Distance to the site's neighbours and maximum gap near the Fermi level in a set of antimony-doped crystals

This table reports calculated distance to the site's neighbours and maximum gap near the Fermi level for 18 antimony-doped crystals. The calculations were made with r2SCAN in the unnamed plane-wave code.

| crystal | crystal structure | defect | mean distance to neighbours (Å) | max. gap near the Fermi level (eV) |
|---|---|---|---|---|
| GaCuHg2Se4 | I-42m | Sb-doped, cell of 32 atoms | 2.8077 | 0.3 |
| Cu2HgSiTe4 | I-42m | Sb-doped, cell of 40 atoms | 2.8596 | 0.3 |
| AlSiP3 | Pnma | Sb-doped, cell of 40 atoms | 2.5217 | 0.4 |
| ScInSe2 | R3m | Sb-doped, cell of 52 atoms | 3.0071 | 0.4 |
| MgCd2Se3 | Cmc2_1 | Sb-doped, cell of 24 atoms | 2.8914 | 0.4 |
| Sn4Se7S | – | Sb-doped, sheet, cell of 36 atoms | 2.9238 | 0.5 |
| SiSn | zinc blende | Sb-doped, cell of 32 atoms | 2.6410 | 0.5 |
| Ba4Se3S5 | P1 | Sb-doped, cell of 36 atoms | 2.5423 | 0.6 |
| SiGe | P2_1 | Sb-doped, cell of 32 atoms | 2.6106 | 0.7 |
| Ga2In2AsP3 | Cmm2 | Sb-doped, cell of 32 atoms | 2.6619 | 0.9 |
| CdSe | wurtzite | Sb-doped, cell of 36 atoms | 2.8613 | 0.9 |
| Zn3Ga2Se6 | R3 | Sb-doped, cell of 33 atoms | 2.5781 | 1.1 |
| SrCu2SiS4 | I-42m | Sb-doped, cell of 32 atoms | 2.4879 | 1.2 |
| Zn5Be2Se3S4 | R3m | Sb-doped, cell of 42 atoms | 2.4768 | 1.5 |
| Mg2SiO4 | spinel | Sb-doped, cell of 56 atoms | 2.3066 | 1.6 |
| MgCN2 | R-3m | Sb-doped, cell of 64 atoms | 2.5013 | 2.3 |
| Hf3TiO8 | P-43m | Sb-doped, cell of 48 atoms | 2.0169 | 3.0 |
| Y2Si2O7 | P2_1/m | Sb-doped, cell of 44 atoms | 1.9604 | 3.0 |

As a tendency, the maximum gap near the Fermi level and the distance to the site's neighbours run in opposite directions: the crystals whose maximum gap near the Fermi level is larger mostly have a distance to the site's neighbours that is smaller. The tendency does not hold for Sb-doped CdSe and Sb-doped AlSiP3. The maximum gap near the Fermi level is 0.9 eV for Sb-doped CdSe and 0.4 eV for Sb-doped AlSiP3, so it is larger for Sb-doped CdSe, whereas the distance to the site's neighbours of Sb-doped CdSe (2.8613 Å) is larger than that of Sb-doped AlSiP3 (2.5217 Å).